# Table of density of states near the Fermi level and minimum optical phonon frequency for crystals of space group Fd-3m

This table holds calculated density of states near the Fermi level and minimum optical phonon frequency for 9 crystals of space group Fd-3m. The method is PBEsol, the program VASP.

```json
[
  {"crystal": "ZnCd", "DOS within 0.2 eV of the Fermi level (states/eV per atom)": 0.4, "min. optical phonon at Γ (cm⁻¹)": 77.4},
  {"crystal": "LiPb", "DOS within 0.2 eV of the Fermi level (states/eV per atom)": 0.4, "min. optical phonon at Γ (cm⁻¹)": 80.9},
  {"crystal": "CdAg", "DOS within 0.2 eV of the Fermi level (states/eV per atom)": 0.3, "min. optical phonon at Γ (cm⁻¹)": 102.5},
  {"crystal": "MgZn", "DOS within 0.2 eV of the Fermi level (states/eV per atom)": 0.3, "min. optical phonon at Γ (cm⁻¹)": 105.8},
  {"crystal": "CdCu", "DOS within 0.2 eV of the Fermi level (states/eV per atom)": 0.3, "min. optical phonon at Γ (cm⁻¹)": 106.1},
  {"crystal": "AlAg", "DOS within 0.2 eV of the Fermi level (states/eV per atom)": 0.5, "min. optical phonon at Γ (cm⁻¹)": 110.2},
  {"crystal": "TaW", "DOS within 0.2 eV of the Fermi level (states/eV per atom)": 0.7, "min. optical phonon at Γ (cm⁻¹)": 165.5},
  {"crystal": "NbW", "DOS within 0.2 eV of the Fermi level (states/eV per atom)": 0.6, "min. optical phonon at Γ (cm⁻¹)": 172.1},
  {"crystal": "VW", "DOS within 0.2 eV of the Fermi level (states/eV per atom)": 0.9, "min. optical phonon at Γ (cm⁻¹)": 193.2}
]
```

The minimum optical phonon frequency is highest for VW and lowest for ZnCd, at 193.2 cm⁻¹ and 77.4 cm⁻¹. A higher density of states near the Fermi level tends to go with a higher minimum optical phonon frequency. Exceptions exist. For ZnCd, the density of states near the Fermi level is 0.4 states/eV per atom and the minimum optical phonon frequency 77.4 cm⁻¹, for MgZn they are 0.3 states/eV per atom and 105.8 cm⁻¹, so the density of states near the Fermi level of ZnCd is higher while its minimum optical phonon frequency is lower.